### Point defects in crystals that contain silicon: maximum atomic spin moment and maximum gap near the Fermi level

The table covers 9 point defects in crystals that contain silicon. Each row gives the maximum atomic spin moment and maximum gap near the Fermi level as calculated with PBEsol in CP2K. All geometries come from an earlier relaxation with PBE.

```json
[
  {"crystal": "Cr2SiO4", "crystal structure": "Fddd", "defect": "B-doped, cell of 28 atoms", "max. spin moment of an atom (μB)": 3.926, "max. gap near the Fermi level (eV)": 0.5},
  {"crystal": "Si3N4", "crystal structure": "P6_3/m", "defect": "Si vacancy, cell of 27 atoms", "max. spin moment of an atom (μB)": 0.977, "max. gap near the Fermi level (eV)": 3.1},
  {"crystal": "HfSiO4", "crystal structure": "F-43m", "defect": "Ga-doped, cell of 24 atoms", "max. spin moment of an atom (μB)": 0.131, "max. gap near the Fermi level (eV)": 4.6},
  {"crystal": "TiSi2O6", "crystal structure": "C222", "defect": "In-doped, cell of 36 atoms", "max. spin moment of an atom (μB)": 0.147, "max. gap near the Fermi level (eV)": 3.7},
  {"crystal": "SnSiO4", "crystal structure": "Cmmm", "defect": "Cr-doped, cell of 24 atoms", "max. spin moment of an atom (μB)": 2.224, "max. gap near the Fermi level (eV)": 1.1},
  {"crystal": "Mg2TiSiO6", "crystal structure": "Cm", "defect": "Mg vacancy (6-fold site), cell of 29 atoms", "max. spin moment of an atom (μB)": 0.000, "max. gap near the Fermi level (eV)": 2.6},
  {"crystal": "SiGeO4", "crystal structure": "Cmmm", "defect": "Fe-doped, cell of 24 atoms", "max. spin moment of an atom (μB)": 1.698, "max. gap near the Fermi level (eV)": 0.5},
  {"crystal": "TiSiO4", "crystal structure": "I-4", "defect": "Ti vacancy, cell of 23 atoms", "max. spin moment of an atom (μB)": 0.896, "max. gap near the Fermi level (eV)": 2.6},
  {"crystal": "TaInSi2O8", "crystal structure": "I-4m2", "defect": "Ti-doped, cell of 48 atoms", "max. spin moment of an atom (μB)": 0.928, "max. gap near the Fermi level (eV)": 3.3}
]
```

There is a tendency for the maximum gap near the Fermi level to be smaller where the maximum atomic spin moment is larger. Compare Ti-doped TaInSi2O8 with the Mg vacancy in Mg2TiSiO6: at 0.928 μB against 0.000 μB, the maximum atomic spin moment of Ti-doped TaInSi2O8 is larger, while its maximum gap near the Fermi level of 3.3 eV is larger than the 2.6 eV of the Mg vacancy in Mg2TiSiO6.